# Densities of states near the Fermi level in a set of crystals that contain sodium

Calculations with PBE, run in CP2K, provide the densities of states near the Fermi level of the 8 crystals that contain sodium listed below. The crystal structures used in these calculations had previously been relaxed with PBEsol. Unlike the other columns, the mean atomic mass is determined by the formula alone and was not calculated.

```
crystal     structure  mean atomic mass (u)  DOS within 0.2 eV of the Fermi level (states/eV per atom)
NaVSe2           R-3m                 57.97                                                       1.09
Na3Ag2         P4/mmm                 56.94                                                       0.29
NaMgGa2Ge2       P3m1                 55.33                                                       0.28
NaFeAs         P4/nmm                 51.25                                                       0.51
NaTiBrN           R3m                 41.19                                                       0.33
Na2NbCuO4       P-6m2                 33.30                                                       0.20
NaAgH2O2           Pm                 27.48                                                       0.04
Na6CS           P-6m2                 22.75                                                       0.23
```

As a rule, those crystals whose density of states near the Fermi level is higher also have a mean atomic mass that is higher. Not every pair follows the trend. NaFeAs, whose density of states near the Fermi level is higher than that of Na3Ag2 (0.51 states/eV per atom versus 0.29 states/eV per atom), has a mean atomic mass of 51.25 u, which is lower than the 56.94 u found for Na3Ag2. The density of states near the Fermi level is highest for NaVSe2, with 1.09 states/eV per atom, and lowest for NaAgH2O2, with 0.04 states/eV per atom.